# Table of band gap, mean nearest-neighbour distance and isotopically pure lattice thermal conductivity at 300 K, crystals that contain zinc

Calculated values (r2SCAN, the unnamed code) of the band gap, mean nearest-neighbour distance and isotopically pure lattice thermal conductivity at 300 K are tabulated for 12 crystals that contain zinc.

```
crystal                   band gap (eV)  mean nearest-neighbour distance (Å)  lattice thermal conductivity at 300 K, single isotopes (W/(m K))
MgZnO2 (P-4m2)                    2.516                               1.9679                                                             48.00
ZnCd3Se4 (P3m1)                   1.138                               2.5785                                                              4.76
Zn2CdO3 (Imm2)                    0.556                               2.0032                                                             17.00
MgZn5Se6 (Pmm2)                   2.036                               2.4619                                                             13.34
ZnCd2Te3 (P3m1)                   1.166                               2.7426                                                              4.60
ZnCd2Se3 (P3m1)                   1.116                               2.5522                                                              5.03
ZnCd5Te6 (P3m1)                   1.141                               2.7899                                                              3.96
Zn4Te3Se (P-4m2)                  1.615                               2.5851                                                             12.33
Zn4SeS3 (Pmm2)                    2.349                               2.3474                                                             20.82
KZnF3 (cubic perovskite)          4.637                               2.1908                                                              3.30
Zn2CdS3 (Imm2)                    2.136                               2.3654                                                             14.04
Zn4S3O (P6_3mc)                   1.954                               2.1185                                                             21.14
```

As a rule, the isotopically pure lattice thermal conductivity at 300 K falls as the mean nearest-neighbour distance rises in this table. Zn4Te3Se and KZnF3 run against this. Zn4Te3Se has the larger mean nearest-neighbour distance (2.5851 Å against 2.1908 Å), but its isotopically pure lattice thermal conductivity at 300 K, 12.33 W/(m K), is higher than the 3.30 W/(m K) of KZnF3. The 3 crystals that contain oxygen have a mean isotopically pure lattice thermal conductivity at 300 K of 28.71 W/(m K), the others one of 9.13 W/(m K). Isotopically pure lattice thermal conductivity at 300 K: maximum for MgZnO2 (48.00 W/(m K)), minimum for KZnF3 (3.30 W/(m K)).